Films that contain cobalt: calculated net spin moment per atom and surface energy

The table below gives the net spin moment per atom and surface energy for 19 films that contain cobalt, all of them calculated with PBEsol in VASP 6.6.1.

```
crystal,crystal structure,film,net moment per atom (μB),surface energy (J/m²)
FeCo(11-20),R-3m,3.7 Å,2.219,2.73
MnCoNiPd(110),Pmm2,6.4 Å,1.626,1.95
AlFe2Co(110),P4/mmm,7.7 Å,1.495,2.35
FeCo2Ni3(110),P4mm,3.5 Å,1.448,2.68
FeCoNiPt(110),Pmm2,6.3 Å,1.440,2.11
Co2Pd(001),Immm,11.9 Å,1.334,2.78
Co2Ru(001),C2/m,11.4 Å,1.122,3.79
FeCoB(110),Fmmm,3.6 Å,1.090,2.96
ZnCo(11-20),WC type,7.7 Å,0.678,1.75
Co2Si(100),Pnma,7.2 Å,0.454,2.73
CoRu3(100),Imm2,4.0 Å,0.433,3.38
CoCuAg2(100),Ama2,6.5 Å,0.392,1.29
FeCoB2(010),Pmc2_1,11.7 Å,0.326,3.53
Al2CoIr(110),P4/mmm,4.1 Å,0.228,2.44
InCo2Sb(100),P2_1,14.8 Å,0.199,1.39
CdCoIrSi(110),P4mm,6.0 Å,0.158,1.87
Al3CoNi(010),Imm2,5.5 Å,0.149,2.00
Al6CoNiRu4(010),Cmmm,18.5 Å,0.017,2.47
ThCo2Si2(100),I4/mmm,6.0 Å,0.000,2.14
```

The surface energy and the net spin moment per atom show no consistent relation across these crystals. I find a clear difference in net spin moment per atom between FeCo2Ni3(110) and Co2Si(100), 1.448 μB against 0.454 μB, even though their surface energies are close at 2.68 J/m² and 2.73 J/m². I find the largest net spin moment per atom for FeCo(11-20) (2.219 μB) and the smallest net spin moment per atom for ThCo2Si2(100) (0.000 μB). Averaged over the 6 crystals that contain iron, the net spin moment per atom is 1.336 μB. For the other crystals the mean is 0.522 μB.